# Results: density and mean nearest-neighbour distance of crystals of space group P-6m2

The values of density and mean nearest-neighbour distance shown here for 11 crystals of space group P-6m2 come from MACE-MPA-0 calculations carried out in MACE. The mean atomic mass was worked out from the formula of each crystal, not from the calculations.

<table>
<tr><th>crystal</th><th>density (g/cm³)</th><th>mean nearest-neighbour distance (Å)</th><th>mean atomic mass (u)</th></tr>
<tr><td>Sc5GaN6</td><td>4.0</td><td>2.133</td><td>31.5</td></tr>
<tr><td>Y2CrCoO6</td><td>5.0</td><td>2.010</td><td>38.5</td></tr>
<tr><td>Nb2P3</td><td>5.6</td><td>2.347</td><td>55.7</td></tr>
<tr><td>Co3Cu</td><td>8.9</td><td>2.466</td><td>60.1</td></tr>
<tr><td>HfVAlC</td><td>7.8</td><td>2.307</td><td>67.1</td></tr>
<tr><td>La2Be3As4</td><td>4.6</td><td>2.390</td><td>67.2</td></tr>
<tr><td>W5Mo2N7</td><td>14.5</td><td>2.167</td><td>86.4</td></tr>
<tr><td>Ni4Te3Se</td><td>8.0</td><td>2.624</td><td>87.1</td></tr>
<tr><td>Mn2CdTe3</td><td>6.4</td><td>2.926</td><td>100.8</td></tr>
<tr><td>Ni3Au3Sn2</td><td>12.6</td><td>2.740</td><td>125.6</td></tr>
<tr><td>AgAu2Sn</td><td>11.4</td><td>2.820</td><td>155.1</td></tr>
</table>

The mean nearest-neighbour distance is largest for Mn2CdTe3 and smallest for Y2CrCoO6, at 2.926 Å and 2.010 Å respectively. There is a general tendency here: where the mean nearest-neighbour distance is larger, the mean atomic mass is usually higher as well. One exception is Co3Cu against W5Mo2N7: Co3Cu has the larger mean nearest-neighbour distance (2.466 Å against 2.167 Å), yet its mean atomic mass is lower, at 60.1 u compared with 86.4 u. The mean nearest-neighbour distance of Sc5GaN6 and of W5Mo2N7 is nearly identical, at 2.133 Å and 2.167 Å, yet the mean atomic mass is 31.5 u for Sc5GaN6 and 86.4 u for W5Mo2N7.